## Calculated density and formation energy of crystals of three elements

We calculated the density and formation energy of 16 crystals of three elements with r2SCAN, using the unnamed code, and collected the results in the table.

```
crystal    structure  density (g/cm³)  formation energy (eV/atom)
Co4Si3Ge        P2_1             7.49                      -0.359
Si3SnO8           P1             2.43                      -2.565
Si2GeN4       P2_1/m             3.98                      -0.901
MgZnTe2        I-42d             4.60                      -0.799
V12Al3Sn        Fm-3             5.99                      -0.152
TaNbSe5         P2/m             5.49                      -0.498
Li4Mg3Bi       Im-3m             3.17                      -0.206
Sr4Ti3O10     I4/mmm             5.06                      -3.418
InCuO2          R-3m             6.39                      -1.328
Sc4AlCu3       Im-3m             4.66                      -0.320
YTaO4         Cmc2_1             7.05                      -3.480
Zn3CdO4        Pm-3m             7.22                      -1.361
Hf5Nb2N7        C2/m            12.23                      -1.692
AgAuSn8         C222             8.13                       0.089
ScAuO2      P6_3/mmc             8.24                      -2.439
AlCu2Mo3      P4/mmm             8.69                       0.122
```

The highest density in the table belongs to Hf5Nb2N7 (12.23 g/cm³), the lowest to Si3SnO8 (2.43 g/cm³). Knowing the density of a crystal here tells you little about its formation energy.